### Films with (0001) faces: mean nearest-neighbour distance, surface energy and work function

In the table below, 13 films with (0001) faces are listed together with their mean nearest-neighbour distance, surface energy and work function, which were calculated with LDA using VASP 6.6.1.

```
crystal	crystal structure	film	mean nearest-neighbour distance (Å)	surface energy (J/m²)	work function (eV)
Hf(0001)	P6/mmm	16.2 Å	2.840	1.9	3.5
Mg3Sn(0001)	P6_3/mmc	7.7 Å	3.093	0.6	3.8
Pb(0001)	hcp	14.6 Å	3.396	0.5	4.1
Ti3AgS3(0001)	P6_3/mmc	4.5 Å	2.373	0.9	4.2
LiHg3(0001)	P6_3/mmc	9.4 Å	2.940	0.6	4.4
MoSi2(0001)	P6_222	6.6 Å	2.501	2.4	4.4
Al3Ni2(0001)	P-3m1	4.9 Å	2.386	1.8	4.4
Ti(0001)	hcp	4.6 Å	2.597	2.1	4.5
Ge(0001)	hcp	10.0 Å	2.842	0.6	4.5
Te(0001)	P3_221	15.9 Å	2.843	0.6	4.6
TaSi(0001)	P6_3/mmc	14.8 Å	2.443	1.6	5.0
Mn3Ga(0001)	P6_3/mmc	4.0 Å	2.337	2.1	5.2
Ni(0001)	hcp	8.0 Å	2.409	2.4	5.5
```

As a rule, the crystals with the higher surface energy are those with the smaller mean nearest-neighbour distance. This does not hold for Ti(0001) and Ti3AgS3(0001). The surface energy of Ti(0001) is higher (2.1 J/m² against 0.9 J/m²), but its mean nearest-neighbour distance is larger (2.597 Å against 2.373 Å).